**Formation energy and mean nearest-neighbour distance for a set of crystals of space group R3m that contain nitrogen**

For 12 crystals of space group R3m that contain nitrogen, the formation energy and mean nearest-neighbour distance were calculated with PBEsol, using VASP, and the results are collected in the following table.

\begin{tabular}{lrr}
\hline
crystal & formation energy (eV/atom) & mean nearest-neighbour distance (Å) \\
\hline
Al2PN & -0.696 & 2.03 \\
Y3Sc3InN7 & -1.641 & 2.32 \\
B4Sb2PN & 0.428 & 1.93 \\
SrEuNF & -2.020 & 2.53 \\
Al2Ga3Sb2N3 & -0.343 & 2.09 \\
GaInSbN & 0.101 & 2.18 \\
Hf2Nb2RuN5 & -1.215 & 2.18 \\
TiWCN & -0.804 & 2.12 \\
Hf2Mo2N3 & -0.707 & 2.16 \\
Ti2TaNbN4 & -1.558 & 2.13 \\
Zr3HfC3N & -1.242 & 2.29 \\
HgNO3 & -0.253 & 1.56 \\
\hline
\end{tabular}

Of the crystals listed, B4Sb2PN has the highest formation energy, at 0.428 eV/atom, and SrEuNF the lowest formation energy, at −2.020 eV/atom. As a rule, though with some exceptions, the crystals with a larger mean nearest-neighbour distance are those with a lower formation energy. One departure concerns GaInSbN and TiWCN. With a mean nearest-neighbour distance of 2.18 Å, GaInSbN exceeds TiWCN (2.12 Å), while its formation energy, at 0.101 eV/atom, is higher than that of TiWCN, at −0.804 eV/atom. Another such case is that of Hf2Nb2RuN5 and Ti2TaNbN4. The mean nearest-neighbour distance of Hf2Nb2RuN5, 2.18 Å, is larger than that of Ti2TaNbN4, 2.13 Å, whereas the formation energy of Hf2Nb2RuN5 (−1.215 eV/atom) is higher than that of Ti2TaNbN4 (−1.558 eV/atom). A mean formation energy of 0.062 eV/atom is found for the 3 crystals that contain antimony, as against −1.126 eV/atom for the rest of the table.